**Crystals that contain bromine, effective electron mass and band gap**

Data: effective electron mass and band gap of 7 crystals that contain bromine, each value calculated in Quantum ESPRESSO with LDA. Before these calculations, the structures were relaxed with PBE+D3(BJ).

```json
[
  {"crystal": "BiSbBr6 (C2)", "electron mass (mₑ)": 0.57, "band gap (eV)": 2.2},
  {"crystal": "Li2CuBr2Cl (P3m1)", "electron mass (mₑ)": 0.35, "band gap (eV)": 2.1},
  {"crystal": "MgB2Br8 (P-3m1)", "electron mass (mₑ)": 0.59, "band gap (eV)": 2.0},
  {"crystal": "HfBrN (R-3m)", "electron mass (mₑ)": 0.97, "band gap (eV)": 1.8},
  {"crystal": "Zr2BrN2Cl (R3m)", "electron mass (mₑ)": 0.87, "band gap (eV)": 1.5},
  {"crystal": "Na2CuBr2Cl (P3m1)", "electron mass (mₑ)": 0.29, "band gap (eV)": 1.4},
  {"crystal": "AuBr (P4_2/ncm)", "electron mass (mₑ)": 0.69, "band gap (eV)": 1.4}
]
```

The largest effective electron mass belongs to HfBrN (0.97 mₑ), the smallest effective electron mass to Na2CuBr2Cl (0.29 mₑ). Between the band gap and the effective electron mass there is no clear relation in this data.